Below you'll find substitution energy, change in volume per atom and distance to the site's neighbours for 9 arsenic-doped crystals. These are calculated values (r2SCAN, run in the unnamed code).

<table>
<tr><th>crystal</th><th>crystal structure</th><th>defect</th><th>substitution energy (eV)</th><th>change in volume (%)</th><th>mean distance to neighbours (Å)</th></tr>
<tr><td>In</td><td>I4/mmm</td><td>As-doped, cell of 32 atoms</td><td>0.408</td><td>-0.73</td><td>3.2732</td></tr>
<tr><td>Bi3SbSe3</td><td>P2_1/m</td><td>As-doped, cell of 28 atoms</td><td>0.655</td><td>2.18</td><td>2.9480</td></tr>
<tr><td>Ru</td><td>hcp</td><td>As-doped, cell of 36 atoms</td><td>0.791</td><td>0.32</td><td>2.7105</td></tr>
<tr><td>Ge3Sn</td><td>Fmm2</td><td>As-doped, cell of 32 atoms</td><td>0.369</td><td>-0.78</td><td>2.5467</td></tr>
<tr><td>Ge15Sn</td><td>P3m1</td><td>As-doped, cell of 48 atoms</td><td>0.535</td><td>0.47</td><td>2.5221</td></tr>
<tr><td>Ni3Pd2Pt3Si4</td><td>Pm</td><td>As-doped, cell of 24 atoms</td><td>1.252</td><td>1.77</td><td>2.4781</td></tr>
<tr><td>PtSe</td><td>P4_2/mmc</td><td>As-doped, cell of 32 atoms</td><td>0.770</td><td>-0.14</td><td>2.4084</td></tr>
<tr><td>Co2NiSi6</td><td>P-3m1</td><td>As-doped, cell of 36 atoms</td><td>1.027</td><td>0.83</td><td>2.3278</td></tr>
<tr><td>TiSiC2</td><td>Cm</td><td>As-doped, cell of 40 atoms</td><td>2.507</td><td>3.35</td><td>2.3095</td></tr>
</table>

The change in volume per atom ranges from -0.78 % for As-doped Ge3Sn up to 3.35 % for As-doped TiSiC2. Going up in change in volume per atom, the substitution energy mostly goes up as well: a larger change in volume per atom tends to come with a higher substitution energy. A case that breaks the pattern is As-doped Bi3SbSe3. Its change in volume per atom is larger than that of As-doped Ru (2.18 % vs. 0.32 %), and still its substitution energy is lower, 0.655 eV against 0.791 eV for As-doped Ru. Split the table by whether the crystals contain silicon: the 3 that do average 1.98 % in change in volume per atom, the others 0.22 %. Note on the defects: they are neutral, and the reference for added or removed atoms is the pure elements.